## Computed density, lattice parameter a and lattice parameter b for crystals of space group I2_12_12_1 that contain phosphorus

For 12 crystals of space group I2_12_12_1 that contain phosphorus, the table gives the density, lattice parameter a and lattice parameter b as obtained from PBEsol calculations carried out with GPAW 26.7.0. The mean atomic mass in the table is not a result of the calculations but follows directly from the chemical formula.

| crystal | density (g/cm³) | a (Å) | mean atomic mass (u) | b (Å) |
|---|---|---|---|---|
| MgSiAsP | 2.98 | 5.790 | 39.57 | 5.88 |
| BeGeAsP | 4.20 | 5.273 | 46.88 | 5.29 |
| ZnSiAsP | 4.14 | 5.449 | 49.84 | 5.49 |
| MgGeAsP | 3.62 | 5.818 | 50.71 | 5.91 |
| AlGa3As2P2 | 4.27 | 5.583 | 55.99 | 5.58 |
| ZnGeAsP | 4.81 | 5.517 | 60.98 | 5.56 |
| MgSnAsP | 3.96 | 5.929 | 62.23 | 6.03 |
| GaInAsP | 5.01 | 5.783 | 72.61 | 5.79 |
| ZnGeSbP | 5.11 | 5.694 | 72.69 | 5.77 |
| MgPbAsP | 5.10 | 5.964 | 84.35 | 6.10 |
| In4As3P | 5.43 | 6.026 | 89.38 | 6.03 |
| ZnPbSbP | 6.42 | 5.966 | 106.33 | 5.98 |

Of the crystals listed, In4As3P has the largest lattice parameter a, 6.026 Å, and BeGeAsP the smallest, 5.273 Å. The lattice parameter a and the lattice parameter b go roughly hand in hand: a larger lattice parameter a usually comes with a larger lattice parameter b. In4As3P and MgPbAsP show that the rule can fail. The lattice parameter a is larger for In4As3P (6.026 Å) than for MgPbAsP (5.964 Å), whereas the lattice parameter b is smaller for In4As3P (6.03 Å) than for MgPbAsP (6.10 Å). Averaged over the 4 crystals that contain germanium, the lattice parameter a is 5.575 Å. For the remaining crystals the mean is 5.811 Å. Only one element differs between the members of the series MgSiAsP 5.790 Å, MgGeAsP 5.818 Å, MgSnAsP 5.929 Å, MgPbAsP 5.964 Å, moving down a group, and the lattice parameter a increases throughout. A calculation of this kind does not establish that a crystal can be made, and some of the crystals considered here exist only on paper.